The table below lists 16 point defects in crystals that contain tin with their distance to the site's neighbours and change in volume per atom, all calculated with PET-MAD-S 1.6 in UPET 0.3.1.

| crystal | crystal structure | defect | mean distance to neighbours (Å) | change in volume (%) |
|---|---|---|---|---|
| Si4SnC5 | R3m | Al-doped, cell of 40 atoms | 1.996 | 0.58 |
| SnGeSiC | Pm | 8.33% B | 2.134 | 0.67 |
| SiSnC | P3m1 | In-doped, cell of 24 atoms | 2.268 | 0.51 |
| Si3Sn5 | Cm | 5% C | 2.301 | -4.89 |
| Si12Ge3Sn | Cm | Al-doped, cell of 48 atoms | 2.435 | 0.69 |
| Si3Sn | R3 | Ga-doped, cell of 24 atoms | 2.491 | -1.65 |
| SiSn2Pb | P2_1/m | Ga-doped, cell of 32 atoms | 2.618 | -2.20 |
| ZnAu2SnTe4 | I-42m | Al-doped, cell of 32 atoms | 2.648 | -1.78 |
| GaPt6Sn | P4/mmm | In-doped, cell of 32 atoms | 2.844 | -0.01 |
| SiSn | R3m | 20% Sb | 2.864 | 1.37 |
| SnPb6S7 | R-3m | 4.76% P | 2.868 | -0.11 |
| Nb3Sn | Pm-3n | As-doped, cell of 32 atoms | 2.881 | -1.27 |
| SnS | rock salt | Pb-doped, cell of 32 atoms | 2.955 | 0.53 |
| MgRuSn4 | I4/mcm | Cd-doped, cell of 24 atoms | 3.000 | 0.77 |
| Mg6HgSn | P4/mmm | As-doped, cell of 32 atoms | 3.108 | -1.25 |
| KInSn | half-Heusler | Pb-doped, cell of 24 atoms | 3.263 | 0.94 |

In this table, the change in volume per atom and the distance to the site's neighbours show no clear relation to each other. The largest change in volume per atom in the table belongs to SiSn with 20% Sb (1.37 %). The smallest change in volume per atom belongs to Si3Sn5 with 5% C (-4.89 %).